**Computed mean nearest-neighbour distance and surface energy of selected films that contain gallium**

This brief collects calculated values of mean nearest-neighbour distance and surface energy for 20 films that contain gallium. All calculations were done with MACE-MPA-0 in MACE 0.3.16.

```
crystal,crystal structure,film,mean nearest-neighbour distance (Å),surface energy (J/m²)
Nb2GaRh(110),Pmmm,11.6 Å,2.752,1.78
GaIn4Sb3As2(11-20),R3m,6.7 Å,2.690,0.42
BaScGa8(010),C2/m,9.2 Å,2.684,0.49
Al2Ga2InSb5(11-20),R3m,6.7 Å,2.674,0.43
GaAu(001),Pnma,12.9 Å,2.650,0.61
Al3Ga2Sb4As(11-20),R3m,8.6 Å,2.602,0.47
CsGaS2(001),C2/c,13.8 Å,2.591,0.37
GaInAs2(100),C2,21.1 Å,2.532,0.49
Ga2GeTe(11-20),R3m,4.2 Å,2.502,0.40
MnGaNi2(100),I4/mmm,7.5 Å,2.500,1.79
Ga2In3As2P3(11-20),R3m,6.1 Å,2.483,0.53
BaCaGa4P4(11-20),P-3m1,5.9 Å,2.482,0.67
GaAs(110),zinc blende,22.4 Å,2.475,0.57
Al4GaAs5(010),Cm,6.0 Å,2.444,0.64
GaCuSe2(110),I-42d,5.9 Å,2.389,0.30
Ga2AsP(100),Pmn2_1,5.9 Å,2.369,0.66
Ga2PN(100),Pmn2_1,7.0 Å,2.009,0.45
Al2GaAsN2(100),P2_1,15.5 Å,2.006,0.62
Ga2O3(100),C2/m,6.1 Å,1.885,0.39
AlGaO3(001),C2/m,11.2 Å,1.831,1.87
```

Among these crystals, AlGaO3(001) has the highest surface energy (1.87 J/m²) and GaCuSe2(110) the lowest (0.30 J/m²). In this table, the mean nearest-neighbour distance and the surface energy show no clear relation to each other. The crystals GaInAs2(100) and MnGaNi2(100) have nearly the same mean nearest-neighbour distance (2.532 Å and 2.500 Å), but clearly different values of the surface energy: 0.49 J/m² and 1.79 J/m².